Results for crystals that contain nickel: volume per atom, density and formation energy

The values of volume per atom, density and formation energy shown here for 18 crystals that contain nickel were obtained from calculations with r2SCAN, run in VASP 6.6.1. The mean atomic mass is not a result of the calculations, but follows directly from the chemical formula.

<table>
<tr><th>crystal</th><th>volume per atom (Å³)</th><th>mean atomic mass (u)</th><th>density (g/cm³)</th><th>formation energy (eV/atom)</th></tr>
<tr><td>RbNiCl3 (P6_3/mmc)</td><td>24.834</td><td>50.10</td><td>3.35</td><td>-1.5653</td></tr>
<tr><td>ZrTi2NiSi4 (Pm)</td><td>15.539</td><td>44.75</td><td>4.78</td><td>-0.5573</td></tr>
<tr><td>CoNiPdSi6 (Imm2)</td><td>13.642</td><td>43.62</td><td>5.31</td><td>-0.3281</td></tr>
<tr><td>Mn2FeNiO6 (R3)</td><td>9.573</td><td>32.04</td><td>5.56</td><td>-1.7658</td></tr>
<tr><td>CoNi2O4 (spinel)</td><td>9.648</td><td>34.33</td><td>5.91</td><td>-1.1714</td></tr>
<tr><td>NiCuO2 (I4_122)</td><td>10.227</td><td>38.56</td><td>6.26</td><td>-0.9106</td></tr>
<tr><td>HfCo2NiSi4 (Pm)</td><td>12.838</td><td>58.42</td><td>7.56</td><td>-0.3557</td></tr>
<tr><td>Fe4Co5Ni (P4/mmm)</td><td>11.251</td><td>57.67</td><td>8.51</td><td>-0.1607</td></tr>
<tr><td>NbNiCu2 (F-43m)</td><td>12.848</td><td>69.67</td><td>9.01</td><td>0.0157</td></tr>
<tr><td>ZnNi2Cu (Heusler)</td><td>11.240</td><td>61.58</td><td>9.10</td><td>-0.1102</td></tr>
<tr><td>Co3NiGe2 (Pm)</td><td>11.400</td><td>63.46</td><td>9.24</td><td>-0.0949</td></tr>
<tr><td>NiCu2Ag3Sb2 (R3m)</td><td>16.868</td><td>94.11</td><td>9.26</td><td>0.1469</td></tr>
<tr><td>NbNi6Mo (P-6m2)</td><td>11.807</td><td>67.63</td><td>9.51</td><td>-0.1353</td></tr>
<tr><td>Ni3Cu2PdSn2 (Pn-3m)</td><td>13.699</td><td>80.88</td><td>9.80</td><td>-0.1399</td></tr>
<tr><td>NiAg2Sn (P4/nmm)</td><td>16.623</td><td>98.29</td><td>9.82</td><td>0.0161</td></tr>
<tr><td>InNi2Ag (Heusler)</td><td>14.327</td><td>85.02</td><td>9.85</td><td>0.0219</td></tr>
<tr><td>Fe3Co2Ni6Pt (Pm)</td><td>11.378</td><td>69.39</td><td>10.13</td><td>-0.0918</td></tr>
<tr><td>Ni3PdIr2Si3 (Amm2)</td><td>12.290</td><td>83.47</td><td>11.28</td><td>-0.5628</td></tr>
</table>

As a rule, though not without exceptions, the mean atomic mass is higher for crystals whose density is higher. The comparison of Fe3Co2Ni6Pt with NiCu2Ag3Sb2 runs against the tendency: the density of Fe3Co2Ni6Pt is higher (10.13 g/cm³ against 9.26 g/cm³), whereas its mean atomic mass is lower (69.39 u against 94.11 u). It may seem surprising that NiCu2Ag3Sb2 is less dense than Fe3Co2Ni6Pt while having heavier atoms. The explanation is the volume per atom: 16.868 Å³ for NiCu2Ag3Sb2 against 11.378 Å³ for Fe3Co2Ni6Pt, which more than makes up for the extra mass. The same kind of deviation appears for CoNi2O4 and RbNiCl3. With 5.91 g/cm³, CoNi2O4 has the higher density of the two (against 3.35 g/cm³ for RbNiCl3), and yet its mean atomic mass of 34.33 u is lower than the value of 50.10 u for RbNiCl3. Density equals mean atomic mass over volume per atom. The atoms of RbNiCl3 are heavier than those of CoNi2O4, but they also take up more room, 24.834 Å³ compared with 9.648 Å³, and this is what makes RbNiCl3 the less dense crystal. The 3 crystals that contain oxygen have a mean density of 5.91 g/cm³, compared with 8.43 g/cm³ for the others. Among these crystals, Ni3PdIr2Si3 has the highest density, 11.28 g/cm³, and RbNiCl3 has the lowest, 3.35 g/cm³. With densities of 9.24 g/cm³ and 9.26 g/cm³, Co3NiGe2 and NiCu2Ag3Sb2 are almost alike in this respect, but the mean atomic mass is 63.46 u for Co3NiGe2 and 94.11 u for NiCu2Ag3Sb2.